The table below holds calculated values of density of states near the Fermi level and change in volume per atom for 8 carbon-doped crystals. All of them come from PBEsol runs in VASP.

| crystal | crystal structure | defect | DOS within 0.4 eV of the Fermi level (states/eV per atom) | change in volume (%) |
|---|---|---|---|---|
| Co | fcc | C-doped, cell of 27 atoms | 1.1 | 0.3 |
| NiWP | P-62m | C-doped, cell of 27 atoms | 0.6 | −1.8 |
| W4MoN5 | P-6m2 | C-doped, cell of 40 atoms | 0.5 | 0.1 |
| SrN2 | I4/mmm | C-doped, cell of 24 atoms | 0.5 | 1.3 |
| KCu4S3 | P4/mmm | C-doped, cell of 32 atoms | 0.4 | −0.8 |
| TiMoN | P3m1 | C-doped, cell of 27 atoms | 0.4 | 0.3 |
| HfWN2 | P-6m2 | C-doped, cell of 36 atoms | 0.3 | 0.1 |
| Ta2NbN3 | Amm2 | C-doped, cell of 30 atoms | 0.2 | 0.3 |

The table reveals no clear link between the change in volume per atom and the density of states near the Fermi level.